The following table contains the volume per atom and net spin moment per atom of 8 crystals that contain lithium. None of the values are measured. They were obtained from calculations with PBE in the unnamed code. While the other quantities were calculated, the mean atomic mass is obtained simply from the formula.

| crystal | structure | volume per atom (Å³) | net moment per atom (μB) | mean atomic mass (u) |
|---|---|---|---|---|
| Na2Li4MnCl8 | I4/mmm | 20.733 | 0.3 | 27 |
| Li4MnCo3O8 | R-3m | 8.329 | 0.1 | 24 |
| CaLi2Mn3O8 | R-3m | 11.611 | 0.6 | 25 |
| CaLiTiH6 | F-43m | 11.551 | 0.1 | 11 |
| LiLaVO4 | P4/nmm | 12.013 | 0.1 | 37 |
| LiHf2FeO6 | R3 | 11.685 | 0.5 | 52 |
| LiErTa | P6_3/mmc | 21.037 | 0.8 | 118 |
| LiErSe2 | R-3m | 23.051 | 0.7 | 83 |

Crystals with a higher mean atomic mass tend to have a larger volume per atom as well, although the relation is not strict. A case that does not fit is that of LiHf2FeO6 and Na2Li4MnCl8. The mean atomic mass is 52 u for LiHf2FeO6 and 27 u for Na2Li4MnCl8, and the volume per atom is 11.685 Å³ and 20.733 Å³, so the crystal with the higher mean atomic mass here has the smaller volume per atom. The values of volume per atom span the interval between Li4MnCo3O8, at 8.329 Å³, and LiErSe2, at 23.051 Å³. Of the crystals listed, 4 contain oxygen. Their mean volume per atom is 10.910 Å³, while the mean for all others is 19.093 Å³.

Volumes calculated with PBE tend to be slightly larger than measured values, which makes the resulting densities slightly too low.